In the table, 12 crystals of three elements are given with their band gaps, which were obtained from B3LYP calculations in the unnamed code. All structures had been relaxed beforehand, with r2SCAN. The mean atomic mass is derived from the formula of each crystal rather than calculated.

\begin{tabular}{lrr}
\hline
crystal & band gap (eV) & mean atomic mass (u) \\
\hline
Sn2Sb2O7 (Fd-3m) & 3.62 & 53.9 \\
MoSnO5 (Pmc2\_1) & 3.05 & 42.1 \\
Sn2Bi2O7 (Fd-3m) & 4.33 & 69.8 \\
TiSi3O8 (C2/m) & 3.85 & 21.7 \\
LiGaSe2 (I-42d) & 3.46 & 58.7 \\
BaSnS2 (P2\_1/c) & 2.86 & 80.0 \\
Sn2As2O7 (Fd-3m) & 3.96 & 45.4 \\
HfSi3O8 (C2/m) & 5.65 & 32.6 \\
TiZnO3 (R-3) & 5.02 & 32.2 \\
NiWO4 (P2/c) & 3.46 & 51.1 \\
In3AsP2 (P3m1) & 1.13 & 80.2 \\
MnCd3Te4 (Pmm2) & 2.12 & 112.8 \\
\hline
\end{tabular}

The largest band gap in the table is found for HfSi3O8 (5.65 eV), the smallest for In3AsP2 (1.13 eV). When the crystals are compared by mean atomic mass, those with the higher values are mostly found to have a smaller band gap. This does not hold for every pair. Sn2Bi2O7 has a higher mean atomic mass than MoSnO5 (69.8 u against 42.1 u), but a larger band gap (4.33 eV against 3.05 eV). A mean band gap of 4.12 eV is found for the 8 crystals that contain oxygen, compared with 2.39 eV for the rest. When one element is replaced by the next one down its group, the band gap does not change in one direction throughout: Sn2As2O7 3.96 eV, Sn2Sb2O7 3.62 eV, Sn2Bi2O7 4.33 eV.